This table covers 9 vanadium-doped crystals. Its columns give the distance to the site's neighbours, maximum gap near the Fermi level and change in volume per atom. The numbers come from r2SCAN+rVV10 calculations run in the unnamed code.

| crystal | crystal structure | defect | mean distance to neighbours (Å) | max. gap near the Fermi level (eV) | change in volume (%) |
|---|---|---|---|---|---|
| HfSiO4 | I4_1/amd | V-doped, cell of 48 atoms | 1.7536 | 3.0 | 1.28 |
| PbTiO3 | P4mm | V-doped, cell of 40 atoms | 1.9043 | 1.1 | 0.24 |
| ZnAg2GeTe4 | I-4 | V-doped, cell of 32 atoms | 2.5824 | 0.5 | -0.33 |
| MoS2 | P6_3/mmc | V-doped, cell of 24 atoms | 2.3493 | 0.6 | -1.21 |
| W2SeS3 | P3m1 | V-doped, +1% biaxial strain in the (0001) plane, cell of 24 atoms | 2.3668 | 0.8 | -1.48 |
| ZrTiO4 | P2/c | V-doped, cell of 36 atoms | 1.9648 | 1.8 | -1.92 |
| BaZrO3 | I4/mcm | V-doped, cell of 40 atoms | 1.9872 | 1.4 | -1.98 |
| ZnAg2SnS4 | I-42m | V-doped, cell of 32 atoms | 2.2337 | 0.5 | -2.01 |
| Ca2SnO4 | Pbam | V-doped, cell of 28 atoms | 1.9962 | 1.5 | -2.20 |

Take the 5 crystals that contain oxygen. Their maximum gap near the Fermi level averages 1.8 eV. The other crystals average 0.6 eV. The maximum gap near the Fermi level and the distance to the site's neighbours tend to move in opposite directions. Where the maximum gap near the Fermi level is larger, the distance to the site's neighbours is usually smaller. A few crystals may not follow this. Be careful with this trend. For V-doped W2SeS3, the maximum gap near the Fermi level is 0.8 eV and the distance to the site's neighbours is 2.3668 Å. For V-doped ZnAg2SnS4, the maximum gap near the Fermi level is 0.5 eV and the distance to the site's neighbours is 2.2337 Å. Here the larger maximum gap near the Fermi level comes with a distance to the site's neighbours that is larger.